**Films that contain nickel and their work function, net spin moment per atom and density of states near the Fermi level**

Calculations with PBE, run in VASP 6.6.1, provide the work function, net spin moment per atom and density of states near the Fermi level of the 14 films that contain nickel listed below.

| crystal | crystal structure | film | work function (eV) | net moment per atom (μB) | DOS within 0.2 eV of the Fermi level (states/eV per atom) |
|---|---|---|---|---|---|
| Ni3Pt(100) | C2/m | 4.2 Å | 5.21 | 0.65 | 1.85 |
| Ni2Au(100) | C2/m | 6.5 Å | 5.09 | 0.40 | 1.48 |
| Ni2Cu5Pt7(11-20) | – | 10 Å, Ni at the surface | 4.89 | 0.16 | 0.86 |
| CoNi3Pd2(010) | Amm2 | 7.5 Å | 4.87 | 0.82 | 1.50 |
| Ni3PdPt(100) | – | 8 Å, Pd at the surface | 4.86 | 0.60 | 1.62 |
| Fe3CoNi2(110) | Pmmm | 6.2 Å | 4.83 | 1.86 | 1.06 |
| Fe5Ni(100) | Cmmm | 4.0 Å | 4.66 | 2.44 | 0.93 |
| Ni2CuPt(110) | – | 8 Å, Cu at the surface | 4.64 | 0.39 | 1.49 |
| FeNi2(110) | I4/mmm | 8.9 Å | 4.63 | 1.35 | 0.95 |
| InNi3(111) | Cu3Au type | 6.5 Å | 4.61 | 0.25 | 1.20 |
| Fe3Ni4(001) | C2/m | 5.8 Å | 4.59 | 1.56 | 1.07 |
| AlCo3Ni2Ir2(100) | – | 10 Å, Al at the surface | 4.58 | 0.76 | 1.33 |
| MnFeCoNi(110) | P4mm | 4.1 Å | 4.58 | 2.25 | 0.68 |
| Fe3Ni2Sb10(001) | – | 8 Å, Ni at the surface | 4.41 | 0.24 | 0.89 |

The values of the density of states near the Fermi level and the net spin moment per atom vary independently of each other in this table, as far as can be seen.